I ran TPSS calculations in VASP 6.6.1 for 6 crystals of space group R-3m, and the table below gives the density of states near the Fermi level and net spin moment per atom that came out of them. The geometries come from an earlier relaxation with PBE, not from these calculations. The mean atomic mass in the table is not a result of the calculations but follows directly from the formula.

```
crystal     DOS within 0.2 eV of the Fermi level (states/eV per atom)  mean atomic mass (u)  net moment per atom (μB)
Mn2CdFe4Ge                                                       1.25                    65                      1.44
MgCuO2                                                           0.80                    30                      0.25
Mn2GaAg4Si                                                       0.32                    80                      1.03
PrCuO2                                                           1.11                    59                      0.50
Mn2CdFe4Sn                                                       1.19                    71                      1.83
Mn2CdFe4Pb                                                       1.14                    82                      1.89
```

The net spin moment per atom ranges from 0.25 μB for MgCuO2 up to 1.89 μB for Mn2CdFe4Pb. The net spin moment per atom and the mean atomic mass broadly go together here, so that a larger net spin moment per atom usually comes with a higher mean atomic mass. Not every pair fits, though. Mn2CdFe4Ge has a net spin moment per atom of 1.44 μB and Mn2GaAg4Si one of 1.03 μB, so Mn2CdFe4Ge is the one with the larger net spin moment per atom, and still its mean atomic mass of 65 u is lower than the 80 u of Mn2GaAg4Si. Among the crystals that contain cadmium, of which there are 3, the mean net spin moment per atom comes to 1.72 μB. The other crystals have a mean of 0.59 μB.